Worked example: density and mean nearest-neighbour distance of crystals of space group I4/mmm

We start with a table of 10 crystals of space group I4/mmm. Its columns show the density and mean nearest-neighbour distance, each calculated with UPET 0.3.1 at the PET-OMat-S level.

| crystal | density (g/cm³) | mean nearest-neighbour distance (Å) |
|---|---|---|
| Rb | 1.571 | 4.8953 |
| Ca | 1.582 | 3.7963 |
| K4Na2MnCl8 | 1.963 | 2.8367 |
| AlGa2 | 5.072 | 2.9080 |
| Ti2CrN3 | 5.621 | 2.0656 |
| CaPd2Ge2 | 6.836 | 2.6884 |
| CuGe2 | 6.846 | 2.6238 |
| ThAu2Si2 | 11.717 | 2.6199 |
| ZrW2N3 | 12.736 | 2.1558 |
| Fe2NiPt | 12.867 | 2.5434 |

The largest mean nearest-neighbour distance in this table is that of Rb, 4.8953 Å, while the smallest is that of Ti2CrN3, 2.0656 Å. Broadly speaking, where the density is higher, the mean nearest-neighbour distance is smaller. Compare ThAu2Si2 with Ti2CrN3. Although ThAu2Si2 has the higher density of the two (11.717 g/cm³ and 5.621 g/cm³), its mean nearest-neighbour distance of 2.6199 Å is larger than the 2.0656 Å of Ti2CrN3.